The table lists electron affinity, minimum direct gap, ionisation energy and mean nearest-neighbour distance for 7 films that contain phosphorus, calculated with PBEsol in GPAW.

```
crystal	crystal structure	film	electron affinity (eV)	minimum direct gap (eV)	ionisation energy (eV)	mean nearest-neighbour distance (Å)
Sr3P4(010)	Fdd2	4.3 Å	1.914	1.373	3.29	2.570
In3As2P(010)	Imm2	12.8 Å	4.198	0.735	4.93	2.567
AlIn4As2P3(010)	Cm	4.2 Å	3.714	1.688	5.40	2.444
InP(11-20)	wurtzite	6.2 Å	4.307	1.530	5.51	2.518
Al5AsP4(100)	Imm2	5.8 Å	5.234	0.502	5.52	2.355
AlInP2(010)	Cm	6.0 Å	4.430	1.232	5.64	2.393
Hg2PBr(11-20)	R3m	4.3 Å	3.898	2.269	5.82	2.480
```

Broadly, a crystal with a higher ionisation energy has a smaller mean nearest-neighbour distance. An exception: Hg2PBr(11-20) has the higher ionisation energy (5.82 eV against 5.52 eV for Al5AsP4(100)) but a larger mean nearest-neighbour distance (2.480 Å against 2.355 Å). With 2.570 Å, Sr3P4(010) tops the table in mean nearest-neighbour distance. At the bottom is Al5AsP4(100), with 2.355 Å.